## Table of minimum direct gap, electron affinity, ionisation energy and surface energy for films with (001) faces

The table lists the minimum direct gap, electron affinity, ionisation energy and surface energy of 10 films with (001) faces, calculated with PBE in Quantum ESPRESSO 7.5.

| crystal | crystal structure | film | minimum direct gap (eV) | electron affinity (eV) | ionisation energy (eV) | surface energy (J/m²) |
|---|---|---|---|---|---|---|
| La2SO6(001) | C2/c | 12.1 Å | 4.0 | 1.138 | 4.913 | 0.69 |
| MgO(001) | rock salt | 12.8 Å | 3.6 | 1.649 | 5.233 | 0.89 |
| CsClO4(001) | F-43m | 8.1 Å | 5.4 | 1.693 | 7.057 | 0.05 |
| Hg(001) | bcc | 7.6 Å | 1.8 | 3.954 | 5.339 | 0.08 |
| MgWO4(001) | P2/c | 7.5 Å | 3.0 | 4.098 | 6.928 | 1.11 |
| Ga2Ge2O7(001) | C2/c | 4.6 Å | 2.7 | 4.149 | 6.852 | 0.87 |
| YVO4(001) | I4_1/a | 11.3 Å | 2.7 | 4.607 | 7.277 | 0.61 |
| Ag2CO3(001) | P2_1/m | 10.0 Å | 1.2 | 4.939 | 6.037 | 0.23 |
| AgReO4(001) | I4_1/a | 14.5 Å | 2.5 | 5.001 | 7.442 | 0.16 |
| ZnSnO3(001) | C2/m | 18.0 Å | 1.3 | 6.359 | 7.553 | 0.57 |

For most pairs of crystals in the table, the one with the higher ionisation energy also has the larger electron affinity. Compared with Ag2CO3(001), CsClO4(001) has a higher ionisation energy (7.057 eV against 6.037 eV) and nevertheless a smaller electron affinity (1.693 eV against 4.939 eV). The highest ionisation energy in the table is found for ZnSnO3(001), with 7.553 eV. The lowest ionisation energy is that of La2SO6(001), with 4.913 eV.